Calculated distance to the site's neighbours and maximum gap near the Fermi level for tin-doped crystals

This table covers 7 tin-doped crystals. For each, the distance to the site's neighbours and maximum gap near the Fermi level were computed with PBEsol. Quantum ESPRESSO was used.

\begin{tabular}{lrrrr}
\hline
crystal & crystal structure & defect & mean distance to neighbours (Å) & max. gap near the Fermi level (eV) \\
\hline
NbPO5 & P4/nmm & Sn-doped, cell of 28 atoms & 2.037 & 3.1 \\
ScGa2InO6 & R3 & Sn-doped, cell of 40 atoms & 2.143 & 2.6 \\
Ga2O3 & R-3c & Sn-doped, cell of 40 atoms & 2.097 & 2.3 \\
MgAl2C2 & P-3m1 & Sn-doped, cell of 30 atoms & 2.209 & 1.6 \\
GaN & wurtzite & Sn-doped, cell of 36 atoms & 2.086 & 1.6 \\
ScN & P6\_3/mmc & Sn-doped, cell of 32 atoms & 2.174 & 0.6 \\
ZrHfSi2S2 & P4mm & Sn-doped, cell of 24 atoms & 2.827 & 0.2 \\
\hline
\end{tabular}

The maximum gap near the Fermi level and the distance to the site's neighbours tend to move in opposite directions. A larger maximum gap near the Fermi level is mostly found with a smaller distance to the site's neighbours. One exception is Sn-doped ScGa2InO6 compared with Sn-doped GaN: Sn-doped ScGa2InO6 has the larger maximum gap near the Fermi level of the two (2.6 eV against 1.6 eV), yet its distance to the site's neighbours is larger (2.143 Å against 2.086 Å).